A table of band gaps for crystals of space group I-4m2

We calculated the band gaps of 9 crystals of space group I-4m2 with LAK in VASP 6.6.1 and list the results below. Geometries come from a separate, earlier relaxation with PBE. Unlike the other columns, the mean atomic mass comes from the formula, not from the calculations.

```
crystal,band gap (eV),mean atomic mass (u)
W4CS,0.00,129.91
Cd3Te2S,1.13,104.08
SnBiSbS4,0.00,82.53
TiTaO4,0.00,48.80
Zn2CdO3,0.71,48.53
GeO2,4.01,34.88
Al4GaP5,2.38,33.25
ZrNbSi2O8,0.00,30.69
Si9C,0.25,26.48
```

No consistent trend links the mean atomic mass to the band gap here.